**The electron affinity and band gap of films with (11-20) faces that contain bromine**

We calculated the electron affinity and band gap of 19 films with (11-20) faces that contain bromine with PBEsol in GPAW. The table reports the results.

```
crystal             crystal structure                    film  electron affinity (eV)  band gap (eV)
LiCrPBr(11-20)                   P3m1                   5.3 Å                     4.4          0.292
CsVBr3(11-20)                P6_3/mmc                   7.5 Å                     2.7          0.315
CuAgBrCl(11-20)                  P3m1                   4.0 Å                     3.6          1.484
CaCdAsBr(11-20)                 P-6m2                   7.2 Å                     2.8          1.630
Hg2PBr(11-20)                     R3m                   6.4 Å                     4.0          1.683
LiCuBrCl(11-20)                  P3m1                  15.5 Å                     3.2          1.853
Cs2TiBr3Cl3(11-20)                R3m                   7.4 Å                     4.6          1.889
NaAgBrCl(11-20)                   R3m                   6.1 Å                     2.8          2.477
KTlBr2(11-20)                   P-3m1                   9.0 Å                     2.4          3.153
Na4H2BrCl(11-20)                    –  7 Å, Br at the surface                     1.7          3.313
CsK3Tl2Br6(11-20)                   –  7 Å, Tl at the surface                     2.3          3.344
Tl2BrCl(11-20)                   R-3m                   4.5 Å                     2.3          3.552
Na3I2Br(11-20)                  P-6m2                   8.6 Å                     2.6          3.622
Cs2BrCl(11-20)                   R-3m                   7.5 Å                     1.5          3.774
CsK3Na2Br6(11-20)                   –  7 Å, Na at the surface                     2.2          3.836
Cs2NaBr3(11-20)                 P-3m1                   9.5 Å                     1.7          3.871
CsKBr2(11-20)                       –  7 Å, Cs at the surface                     1.6          3.880
CsRb2K3Br6(11-20)                   –  7 Å, Rb at the surface                     1.7          3.896
K2BrCl(11-20)                    R-3m                   6.8 Å                     1.6          3.903
```

As a rule, a larger band gap goes with a smaller electron affinity, though the rule need not hold for every pair. The tendency does not hold for Cs2TiBr3Cl3(11-20) and CsVBr3(11-20). Although the band gap is larger for Cs2TiBr3Cl3(11-20), at 1.889 eV compared with 0.315 eV, its electron affinity of 4.6 eV is larger than the 2.7 eV of CsVBr3(11-20). A further exception appears when CsRb2K3Br6(11-20) is compared with Cs2BrCl(11-20). Here CsRb2K3Br6(11-20) shows the larger band gap (3.896 eV against 3.774 eV). Yet its electron affinity of 1.7 eV is larger than the 1.5 eV found for Cs2BrCl(11-20). Of the crystals in the table, 6 contain potassium. Their electron affinity averages 2.0 eV, against 2.9 eV for the others. The band gap hardly separates LiCuBrCl(11-20) (1.853 eV) from Cs2TiBr3Cl3(11-20) (1.889 eV). The electron affinity does, with 3.2 eV against 4.6 eV. At 4.6 eV, the electron affinity of Cs2TiBr3Cl3(11-20) is the largest in the table. At the other end stands Cs2BrCl(11-20), with 1.5 eV.